### Results for films that contain silicon: minimum direct gap and electron affinity

The following table holds calculated minimum direct gap and electron affinity for 11 films that contain silicon. The calculations used PBE0@PBE and were run in GPAW. The crystal structures had been relaxed beforehand with r2SCAN.

```
crystal         crystal structure              film  minimum direct gap (eV)  electron affinity (eV)
Al2SiGeO7(010)                 Cm             7.8 Å                      5.6                     3.5
ZrSiO4(110)              I4_1/amd             4.7 Å                      6.7                     2.7
SiC(10-10)                 P6_3mc   5.3 Å, H-capped                      4.9                     1.2
SiGe5(010)                   Imm2  12.1 Å, H-capped                      2.2                     2.9
SiO2(0001)                 P3_221             5.5 Å                      6.4                     3.7
Al2Si2O7(001)                C2/c            13.2 Å                      7.2                     1.1
SiGe(110)             zinc blende   5.9 Å, H-capped                      2.8                     2.6
HfSiC2(11-20)                 R3m             9.9 Å                      2.4                     2.3
Si2Ge3Sn(010)                Imm2  18.2 Å, H-capped                      1.8                     3.0
Si3Sn(110)                   C2/m   7.7 Å, H-capped                      3.6                     2.8
Si5Ge(100)                   Imm2   3.9 Å, H-capped                      3.6                     2.3
```

The electron affinity ranges from 1.1 eV for Al2Si2O7(001) to 3.7 eV for SiO2(0001). The electron affinity does not follow the minimum direct gap in any recognisable way within this table.